Table of minimum direct gaps for crystals of space group P3m1

For 10 crystals of space group P3m1, the table gives the minimum direct gaps as calculated with PBE using CP2K. The crystal structures were relaxed with PBEsol beforehand. The mean atomic mass is not a calculated result but follows from the formula.

```
crystal    minimum direct gap (eV)  mean atomic mass (u)
CaHgSeO                      0.284                 83.91
Al2GaSb3                     0.571                 81.49
AlGa7As8                     0.551                 69.65
SnC                          1.784                 65.36
YGa3In2N6                    0.621                 50.98
MgZn4O5                      0.971                 36.58
Si7PbC8                      1.190                 31.24
Si7SnC8                      2.658                 25.71
Si7GeC8                      3.564                 22.83
TiSi3O8                      4.361                 21.68
```

The mean atomic mass mostly falls as the minimum direct gap rises across the table. One exception is SnC. It has a larger minimum direct gap than MgZn4O5, 1.784 eV against 0.971 eV, but a higher mean atomic mass, 65.36 u against 36.58 u. Of the crystals listed, TiSi3O8 has the largest minimum direct gap, at 4.361 eV, and CaHgSeO the smallest, at 0.284 eV.